Formation energy, effective electron mass and mean nearest-neighbour distance of crystals that contain selenium

The values below are calculated with PBEsol in Quantum ESPRESSO and cover the formation energy, effective electron mass and mean nearest-neighbour distance of 15 crystals that contain selenium.

| crystal | formation energy (eV/atom) | electron mass (mₑ) | mean nearest-neighbour distance (Å) |
|---|---|---|---|
| MgZn5Se6 (Pmm2) | −0.75 | 0.11 | 2.4465 |
| Mg3Hg2Se5 (I-4m2) | −0.79 | 0.09 | 2.5967 |
| LaCuSeO (P4/nmm) | −2.05 | 0.55 | 2.4197 |
| Li2SeO4 (Cmcm) | −1.46 | 0.72 | 1.7512 |
| Sc2SeO2 (I4/mmm) | −2.98 | 2.91 | 2.2671 |
| SiSe2 (P6_222) | −0.16 | 0.16 | 2.3034 |
| Mg2Cd4Te3Se3 (P3m1) | −0.63 | 0.09 | 2.6646 |
| Zn7Se2S5 (I-4m2) | −0.77 | 0.14 | 2.3407 |
| AlGaSe3 (Cc) | −0.68 | 0.16 | 2.3781 |
| MgZn2SeS2 (P3m1) | −0.95 | 0.16 | 2.3522 |
| SrLi4Se2I2 (P4/mmm) | −1.38 | 0.55 | 2.6775 |
| Cd2SeS (P-4m2) | −0.59 | 0.07 | 2.5609 |
| CdHgSnSe2S2 (C2) | −0.36 | 0.12 | 2.4928 |
| Zn4TeSe3 (Cm) | −0.57 | 0.09 | 2.4555 |
| Zn3CdSe4O12 (P-1) | −1.09 | 0.64 | 1.8117 |

The mean nearest-neighbour distance mostly decreases as the effective electron mass increases: a larger effective electron mass usually comes with a smaller mean nearest-neighbour distance. The tendency does not hold for SrLi4Se2I2 and MgZn5Se6. With an effective electron mass of 0.55 mₑ, SrLi4Se2I2 exceeds MgZn5Se6 (0.11 mₑ) in this respect, but its mean nearest-neighbour distance of 2.6775 Å is larger than that of MgZn5Se6, which is 2.4465 Å. The largest mean nearest-neighbour distance belongs to SrLi4Se2I2, with 2.6775 Å. At the other end, the mean nearest-neighbour distance of Li2SeO4 is smallest, with 1.7512 Å.